Calculated band gap, ionisation energy and electron affinity for films that contain arsenic

This record gives calculated band gap, ionisation energy and electron affinity for 10 films that contain arsenic. The calculations were run in VASP with HSE06. The crystal structures had been relaxed with r2SCAN beforehand.

| crystal | crystal structure | film | band gap (eV) | ionisation energy (eV) | electron affinity (eV) |
|---|---|---|---|---|---|
| AlAs(110) | zinc blende | 4.0 Å | 2.747 | 6.173 | 3.426 |
| Al3SbAs2(11-20) | P3m1 | 6.2 Å | 0.796 | 5.580 | 4.784 |
| In2AsP(11-20) | R3m | 6.3 Å | 1.144 | 5.434 | 4.290 |
| Al2InSbAs2(100) | Imm2 | 8.4 Å | 1.529 | 5.353 | 3.824 |
| GaInAs2(11-20) | R3m | 6.2 Å | 0.948 | 5.350 | 4.402 |
| In3SbAsP(010) | Cm | 8.7 Å | 1.629 | 5.266 | 3.636 |
| InAs(110) | zinc blende | 17.2 Å | 1.031 | 5.201 | 4.170 |
| In5AsP3N(010) | Imm2 | 6.1 Å | 0.697 | 5.157 | 4.460 |
| GaIn2SbAs2(010) | Cm | 8.6 Å | 1.557 | 5.137 | 3.579 |
| In3SbAs2(100) | I-4m2 | 6.6 Å | 0.813 | 5.062 | 4.249 |

A larger electron affinity mostly went together with a smaller band gap. Against the tendency, Al3SbAs2(11-20) shows a larger electron affinity than In5AsP3N(010) (4.784 eV vs. 4.460 eV), while its band gap is larger (0.796 eV vs. 0.697 eV).